## Table of density, formation energy and mean nearest-neighbour distance for crystals of four elements

This table covers 11 crystals of four elements. For each of them it gives the density, formation energy and mean nearest-neighbour distance. The values come from PET-OMat-S calculations run in UPET.

```json
[
  {"crystal": "Sc6AlInN8", "structure": "P2/m", "density (g/cm³)": 4.788, "formation energy (eV/atom)": -1.5515, "mean nearest-neighbour distance (Å)": 2.2138},
  {"crystal": "Sr2Cu2SiGe", "structure": "Pmm2", "density (g/cm³)": 4.792, "formation energy (eV/atom)": -0.3712, "mean nearest-neighbour distance (Å)": 2.6933},
  {"crystal": "ScGe2Sb3Se8", "structure": "C222", "density (g/cm³)": 5.390, "formation energy (eV/atom)": -0.3842, "mean nearest-neighbour distance (Å)": 2.7789},
  {"crystal": "Y2ZnSnS6", "structure": "P-6m2", "density (g/cm³)": 3.780, "formation energy (eV/atom)": -1.1158, "mean nearest-neighbour distance (Å)": 2.5037},
  {"crystal": "AlGa3As3P", "structure": "Pm", "density (g/cm³)": 4.441, "formation energy (eV/atom)": -0.3870, "mean nearest-neighbour distance (Å)": 2.4396},
  {"crystal": "Al3B3P2N4", "structure": "Cm", "density (g/cm³)": 2.932, "formation energy (eV/atom)": -0.6663, "mean nearest-neighbour distance (Å)": 1.6871},
  {"crystal": "CaMgHfGe2", "structure": "Cmmm", "density (g/cm³)": 6.161, "formation energy (eV/atom)": -0.4744, "mean nearest-neighbour distance (Å)": 2.7397},
  {"crystal": "Sc2Ni3Ru3C2", "structure": "P-4m2", "density (g/cm³)": 7.840, "formation energy (eV/atom)": -0.3127, "mean nearest-neighbour distance (Å)": 2.1360},
  {"crystal": "HfTiSi2Ge2", "structure": "P2", "density (g/cm³)": 7.322, "formation energy (eV/atom)": -0.4419, "mean nearest-neighbour distance (Å)": 2.6190},
  {"crystal": "NbCrCN", "structure": "R3m", "density (g/cm³)": 7.001, "formation energy (eV/atom)": -0.4451, "mean nearest-neighbour distance (Å)": 2.0981},
  {"crystal": "LaNdAl2Si2", "structure": "Imm2", "density (g/cm³)": 4.870, "formation energy (eV/atom)": -0.6595, "mean nearest-neighbour distance (Å)": 2.7111}
]
```

The mean nearest-neighbour distance and the formation energy show no clear relation in this table. These calculations do not show whether every crystal here can be made. Some of them exist only on paper.